**Calculated density and density of states near the Fermi level for crystals of space group R3m**

Calculated density and density of states near the Fermi level for 9 crystals of space group R3m. Method PBE, program unnamed. The mean atomic mass column comes from the formula, not from the calculations.

<table>
<tr><th>crystal</th><th>mean atomic mass (u)</th><th>density (g/cm³)</th><th>DOS within 0.2 eV of the Fermi level (states/eV per atom)</th></tr>
<tr><td>Ga4InBi5</td><td>143.9</td><td>6.8</td><td>0.132</td></tr>
<tr><td>In3Au2Pd</td><td>140.8</td><td>10.2</td><td>0.423</td></tr>
<tr><td>Ge3Sn</td><td>84.1</td><td>5.2</td><td>0.080</td></tr>
<tr><td>TaNbSiC</td><td>78.5</td><td>9.2</td><td>0.683</td></tr>
<tr><td>Co3Ni2Pd2</td><td>72.4</td><td>9.7</td><td>1.310</td></tr>
<tr><td>Zr2HfNb2N5</td><td>61.7</td><td>8.9</td><td>0.362</td></tr>
<tr><td>GaB3As4</td><td>50.2</td><td>5.2</td><td>0.054</td></tr>
<tr><td>AlGaAsN</td><td>46.4</td><td>4.7</td><td>0.332</td></tr>
<tr><td>NiS</td><td>45.4</td><td>5.4</td><td>0.514</td></tr>
</table>

- Range of density: from 4.7 g/cm³ for AlGaAsN to 10.2 g/cm³ for In3Au2Pd.
- In most rows a higher density of states near the Fermi level goes with a higher density.
- TaNbSiC vs In3Au2Pd: the density of states near the Fermi level of TaNbSiC is higher (0.683 states/eV per atom vs 0.423 states/eV per atom), its density lower (9.2 g/cm³ vs 10.2 g/cm³). Contrary to the trend.
- Crystals that contain gallium: 3, mean density 5.6 g/cm³. All others: mean 8.1 g/cm³.

The results do not establish that all these crystals can be prepared. Several may exist only on paper.